# Calculated net spin moments per atom of crystals that contain neodymium

Calculations with HSE06 in the unnamed code provided the net spin moments per atom for the 7 crystals that contain neodymium in the following table. Structural relaxation preceded the calculations and was done with PBEsol. From the formula alone follows the mean atomic mass, so this column is not a calculated result.

| crystal | structure | mean atomic mass (u) | net moment per atom (μB) |
|---|---|---|---|
| Nd2PtO4 | Fmmm | 78.22 | 0.0 |
| Nd2CoO4 | Fmmm | 58.77 | 0.0 |
| Nd2NiO4 | Fmmm | 58.74 | 0.0 |
| Nd2MnO4 | Fmmm | 58.20 | 0.1 |
| LaNdS2 | P4/mmm | 86.82 | 0.8 |
| LaNd3S4 | Pm-3m | 87.48 | 1.2 |
| NdS | rock salt | 88.15 | 1.6 |

Taking only the 3 crystals that contain sulfur, the mean net spin moment per atom comes to 1.2 μB. The remaining crystals give 0.0 μB. Crystals with a larger net spin moment per atom mostly have a higher mean atomic mass as well. One case against the tendency: Nd2MnO4, with a larger net spin moment per atom than Nd2PtO4 (0.1 μB against 0.0 μB), has a mean atomic mass of 58.20 u, which is lower than the 78.22 u of Nd2PtO4.